Calculation of maximum atomic spin moment and maximum gap near the Fermi level for silicon vacancies

In the table, calculated values of the maximum atomic spin moment and maximum gap near the Fermi level are given for 7 silicon vacancies. The calculations were performed with SIESTA at the PBEsol level. The crystal structures had been relaxed beforehand with PBE.

```
crystal    crystal structure                                      defect  max. spin moment of an atom (μB)  max. gap near the Fermi level (eV)
SiC                 wurtzite                Si vacancy, cell of 47 atoms                             0.323                                1.43
Si3N4                  I-43d                Si vacancy, cell of 27 atoms                             0.615                                3.17
Si5GeN8                  I-4  Si vacancy (site 1 of 2), cell of 27 atoms                             0.677                                2.90
Si3Ge3N8                  Pm  Si vacancy (site 2 of 3), cell of 27 atoms                             0.760                                2.23
ZrHfSi2O8              I-4m2  Si vacancy (site 1 of 2), cell of 35 atoms                             0.799                                3.61
SiGeN2O                   Cm                Si vacancy, cell of 29 atoms                             0.879                                2.23
Si2GeO6                   C2                Si vacancy, cell of 35 atoms                             0.977                                2.86
```

The maximum atomic spin moment ranges from 0.323 μB for the Si vacancy in SiC to 0.977 μB for the Si vacancy in Si2GeO6. No systematic dependence of the maximum atomic spin moment on the maximum gap near the Fermi level can be discerned from these data.